# Overview of effective electron mass and minimum direct gap in crystals that contain nitrogen

The values below are effective electron mass and minimum direct gap of 9 crystals that contain nitrogen, computed with PBE as implemented in GPAW. Before these calculations, all structures had been relaxed with PBEsol.

```
crystal	structure	electron mass (mₑ)	minimum direct gap (eV)
RbTiCuN2	P-4m2	0.4	1.249
ScInN2	R3m	0.2	1.384
Sc5AlN6	P-6m2	0.4	1.474
SrPbNF	R3m	0.3	1.554
BaSrNF	R3m	0.7	1.569
Li2SiN2	I4/mmm	0.4	1.930
Ti2N2O	Cmc2_1	0.9	2.230
ScInN2	R-3m	0.7	2.593
AlNO4	P2_1	0.6	5.785
```

In this table, effective electron mass and minimum direct gap tend to rise together. RbTiCuN2 has a larger effective electron mass than SrPbNF (0.4 mₑ against 0.3 mₑ), yet its minimum direct gap is smaller: 1.249 eV against 1.554 eV. The largest effective electron mass in the table belongs to Ti2N2O (0.9 mₑ), the smallest to ScInN2 (R3m) (0.2 mₑ).

Calculations like these do not tell whether every listed crystal can be made. Some have never been made and exist only on paper.